For 9 crystals of space group Pm-3m that contain oxygen, I calculated lattice parameter a and formation energy with PBE in GPAW, and the table collects them.

| crystal | a (Å) | formation energy (eV/atom) |
|---|---|---|
| Cd3SiO | 4.5918 | 0.0719 |
| MgCd3O4 | 4.6747 | -1.3354 |
| ZnCd3O4 | 4.6762 | -1.0030 |
| MnCd3O4 | 4.7019 | -1.0104 |
| BaCd3O4 | 5.0280 | -1.1932 |
| CeHf3O8 | 5.1888 | -3.3540 |
| Ba3SiO | 5.4094 | -1.1459 |
| Sr4SO3 | 5.4908 | -2.3664 |
| Sr4S3O | 5.9089 | -2.1527 |

There is a tendency for formation energy and lattice parameter a to move in opposite directions: where the formation energy is higher, the lattice parameter a is usually smaller. Compare MnCd3O4 with MgCd3O4: MnCd3O4 has the higher formation energy, -1.0104 eV/atom against -1.3354 eV/atom, while its lattice parameter a of 4.7019 Å is larger than the 4.6747 Å of MgCd3O4. If you take the 5 crystals that contain cadmium, their lattice parameter a averages 4.7345 Å, while the rest come to 5.4995 Å. Of all entries, Sr4S3O shows the largest lattice parameter a, 5.9089 Å, and Cd3SiO the smallest, 4.5918 Å.